## Elastic constant C11 and elastic constant C33 of crystals of three elements from calculation

The table lists the elastic constant C11 and elastic constant C33 of 16 crystals of three elements, calculated with SevenNet-0 in SevenNet. The mean atomic mass is derived from the composition and does not depend on the calculations.

| crystal | structure | C11 (GPa) | C33 (GPa) | mean atomic mass (u) |
|---|---|---|---|---|
| CoNiRu2 | P-6m2 | 303.8 | 405 | 79.9 |
| Ni2Cu2N | P4/mmm | 328.5 | 353 | 51.7 |
| TaCo2Ni | R-3m | 325.3 | 339 | 89.4 |
| Co4GeAs | P-6m2 | 135.1 | 273 | 63.9 |
| AlCoAg | P3m1 | 185.6 | 225 | 64.6 |
| Ga2Ni2Sn | P4/mbm | 143.0 | 164 | 75.1 |
| Al4CuRu | P4/mmm | 130.3 | 151 | 45.4 |
| InAu2Pd | I-4m2 | 143.2 | 145 | 153.8 |
| Mn2ZnAu | P4/mmm | 83.6 | 134 | 93.1 |
| Zr10Al3Sn3 | P-62m | 147.6 | 127 | 84.3 |
| Al3As2P | I-4m2 | 130.0 | 109 | 43.6 |
| Sc4HgPb | P-6m2 | 89.0 | 108 | 97.9 |
| Mg3HgS4 | P3m1 | 77.7 | 75 | 50.2 |
| SmB5P | P4mm | 255.8 | 54 | 33.6 |
| Mg6InSn | P4/mmm | 51.8 | 52 | 47.4 |
| AuSbTe2 | P3m1 | 44.1 | 42 | 143.5 |

The elastic constant C33 and the elastic constant C11 tend to rise together: a higher elastic constant C33 usually comes with a higher elastic constant C11. The tendency fails for Al4CuRu and SmB5P. Although Al4CuRu has the higher elastic constant C33, 151 GPa against 54 GPa, its elastic constant C11 of 130.3 GPa is lower than the 255.8 GPa of SmB5P. CoNiRu2 shows the highest elastic constant C33 in the table, 405 GPa, while AuSbTe2 shows the lowest, 42 GPa.